## Density, Debye temperature and minimum optical phonon frequency of crystals of space group Pmn2_1 from calculation

The following table gives density, Debye temperature and minimum optical phonon frequency for 9 crystals of space group Pmn2_1. The values were obtained with PET-OMat-S, as implemented in UPET. Unlike the other columns, the mean atomic mass requires no calculation beyond the formula.

| crystal | density (g/cm³) | elastic Debye temperature (K) | mean atomic mass (u) | min. optical phonon at Γ (cm⁻¹) |
|---|---|---|---|---|
| NiIrGe | 13.240 | 274.9 | 107.85 | 62.59 |
| TaNiSi2 | 9.162 | 336.7 | 73.95 | 91.04 |
| NiRuGe2 | 8.758 | 382.9 | 76.26 | 95.78 |
| HfGeO4 | 7.770 | 560.6 | 52.52 | 89.51 |
| Ti2Ag2SiGe | 6.931 | 362.5 | 68.70 | 71.14 |
| TiVNiGe | 6.858 | 363.1 | 57.53 | 65.51 |
| GaIn2Sb2As | 5.361 | 216.7 | 102.97 | 31.79 |
| MgAu2SiS4 | 5.087 | 145.4 | 71.82 | 29.62 |
| ScNbSi2 | 4.840 | 543.9 | 48.51 | 142.36 |

Among these crystals, the Debye temperature is highest for HfGeO4, at 560.6 K, and lowest for MgAu2SiS4, at 145.4 K. In general, the Debye temperature is higher where the minimum optical phonon frequency is higher. TaNiSi2 and TiVNiGe run against this tendency. The minimum optical phonon frequency is 91.04 cm⁻¹ for TaNiSi2 and 65.51 cm⁻¹ for TiVNiGe, but the Debye temperature of TaNiSi2, 336.7 K, is lower than that of TiVNiGe, 363.1 K. TaNiSi2 and HfGeO4 have almost the same minimum optical phonon frequency (91.04 cm⁻¹ and 89.51 cm⁻¹) but clearly different Debye temperature (336.7 K and 560.6 K).